This table holds the minimum direct gap and volume per atom of 15 crystals that contain gallium, calculated with PBE+D4 in VASP.

```
crystal        structure  minimum direct gap (eV)  volume per atom (Å³)
AlGaSbAs            P3m1                      0.3                25.604
AlGa2N3             P3m1                      2.3                11.072
Ga3InS4             P3m1                      1.3                22.344
Ga2AsP              P3m1                      1.0                21.328
AlGaIn2As4          Pmm2                      0.3                25.464
GaSe            P6_3/mmc                      0.8                24.176
GaAlN2            Pmc2_1                      3.1                10.885
GaAs         zinc blende                      0.5                22.716
GaS             P6_3/mmc                      1.7                21.190
Al2Ga2AsP3          Fmm2                      1.6                20.754
GaAlAs2           Pmc2_1                      1.1                22.764
Ga3InN4             P3m1                      0.7                12.428
Ga3InTe2Se2         P3m1                      0.3                28.223
AlGa4SbAs4          Imm2                      0.3                23.863
GaInSe2              R3m                      0.3                26.585
```

- On the whole, the volume per atom is smaller where the minimum direct gap is larger.
- An exception is Ga3InS4: its minimum direct gap is larger than that of Ga3InN4 (1.3 eV against 0.7 eV), yet its volume per atom is larger (22.344 Å³ against 12.428 Å³).
- Mean volume per atom: 11.462 Å³ for the 3 crystals that contain nitrogen, 23.751 Å³ for the others.